Elastic constant C33 and elastic constant C11 calculated for crystals of space group P4/mmm that contain oxygen

Calculations with rigid-ion Morse in LAMMPS provided the elastic constant C33 and elastic constant C11 of the 14 crystals of space group P4/mmm that contain oxygen listed here.

| crystal | C33 (GPa) | C11 (GPa) |
|---|---|---|
| CaZr2ZnO6 | 429 | 428.91 |
| TiZn2SiO6 | 280 | 353.27 |
| Ba4Zr3SnO12 | 343 | 351.01 |
| Ca3ZrTi2O9 | 349 | 349.55 |
| Ba3Zr2TiO9 | 329 | 332.16 |
| Ba2ZrGeO6 | 340 | 316.95 |
| CaZrAl2O6 | 358 | 300.16 |
| SrZnSn2O6 | 295 | 291.90 |
| Ba3Ti2SnO9 | 246 | 240.07 |
| BaZrFe2O6 | 312 | 221.30 |
| BaFe2SnO6 | 297 | 207.99 |
| BaAl2SnO6 | 304 | 207.01 |
| SrMgO2 | 200 | 164.83 |
| SrZnO2 | 188 | 159.80 |

Among these crystals, the elastic constant C33 is highest for CaZr2ZnO6, at 429 GPa, and lowest for SrZnO2, at 188 GPa. As a tendency, the elastic constant C33 is higher for the crystals with a higher elastic constant C11. The tendency fails for TiZn2SiO6 and CaZrAl2O6. Although TiZn2SiO6 has the higher elastic constant C11, 353.27 GPa against 300.16 GPa, its elastic constant C33 of 280 GPa is lower than the 358 GPa of CaZrAl2O6. A mean elastic constant C33 of 228 GPa is found for the 3 crystals that contain strontium, against 326 GPa for the remaining ones.